Calculated outward shift of the neighbours, defect formation energy, maximum shift of a host atom and maximum gap near the Fermi level of point defects in crystals that contain nitrogen

The outward shift of the neighbours, defect formation energy, maximum shift of a host atom and maximum gap near the Fermi level of 14 point defects in crystals that contain nitrogen are shown below. They were computed with VASP at the r2SCAN level.

| crystal | crystal structure | defect | mean outward shift of neighbours (Å) | defect formation energy (eV) | max. shift of a host atom (Å) | max. gap near the Fermi level (eV) |
|---|---|---|---|---|---|---|
| ScN | zinc blende | Sc vacancy, cell of 31 atoms | 0.3 | 6.1 | 0.326 | 1.53 |
| Sc5GaN6 | Amm2 | N vacancy (site 5 of 6), cell of 23 atoms | 0.1 | 3.1 | 0.296 | 1.06 |
| ZnGeN2 | R-3m | N vacancy, cell of 27 atoms | −0.1 | 2.7 | 0.219 | 1.02 |
| YSc2In3N6 | Cm | Sc vacancy (site 1 of 2), cell of 23 atoms | 0.2 | 9.5 | 0.215 | 0.80 |
| Mg2AlIN2 | I-4m2 | N vacancy, cell of 29 atoms | 0.1 | 4.0 | 0.213 | 0.94 |
| Y3Sc2AlN6 | P3m1 | N vacancy (site 1 of 6), cell of 35 atoms | 0.1 | 3.2 | 0.210 | 0.81 |
| CaLiN | Pnma | Ca-on-Li antisite, cell of 24 atoms | 0.1 | 2.1 | 0.191 | 1.71 |
| YScAl2N4 | P2/m | Al-on-Y antisite, cell of 32 atoms | −0.2 | 0.8 | 0.173 | 1.41 |
| SiGe5N8 | Pm | N vacancy (site 5 of 8), cell of 27 atoms | −0.1 | 3.0 | 0.161 | 0.60 |
| Sc4InN5 | R-3m | N vacancy (site 3 of 3), cell of 29 atoms | 0.0 | 2.5 | 0.117 | 0.55 |
| Cu3N | ReO3 type | N vacancy, cell of 31 atoms | −0.1 | 2.4 | 0.114 | 0.52 |
| Si3Ge3N8 | R-3m | Si-on-Ge antisite, cell of 28 atoms | −0.1 | −2.6 | 0.065 | 2.30 |
| YScN2 | P4/mmm | Sc-on-Y antisite, cell of 32 atoms | −0.1 | −0.5 | 0.059 | 0.45 |
| InN | zinc blende | N vacancy, cell of 31 atoms | 0.0 | 1.8 | 0.040 | 1.22 |

The maximum gap near the Fermi level ranges from 0.45 eV for the Sc-on-Y antisite in YScN2 to 2.30 eV for the Si-on-Ge antisite in Si3Ge3N8. These crystals show no clear trend in the maximum gap near the Fermi level with the maximum shift of a host atom. Each defect is neutral. Its energy is given for atoms exchanged with the pure elements.